Formation energy and lattice parameter a across crystals of space group P3m1 that contain antimony

The table below lists formation energy and lattice parameter a for 11 crystals of space group P3m1 that contain antimony, all calculated with PBEsol in Quantum ESPRESSO.

```
crystal,formation energy (eV/atom),a (Å)
Ga5InSbAs5,-0.24,4.107
SrAl2InSb,-0.21,4.515
Al2SbP3,-0.16,3.868
In4SbAs3,-0.14,4.369
Ga2InSbP2,-0.13,4.058
In3Sb2As,-0.10,4.507
Hg2Sb2Te5,-0.07,4.335
AlIn2SbAs4,-0.05,4.493
Ga3BSb4,0.13,4.141
Ga2BSb3,0.19,4.104
SiPbSb2,0.32,4.734
```

Knowing the lattice parameter a here doesn't tell you much about the formation energy. The formation energy of SiPbSb2 is highest in the table at 0.32 eV/atom, while that of Ga5InSbAs5 is lowest at −0.24 eV/atom. Ga5InSbAs5 and Ga3BSb4 have nearly the same lattice parameter a (4.107 Å and 4.141 Å) but clearly different formation energies: −0.24 eV/atom and 0.13 eV/atom.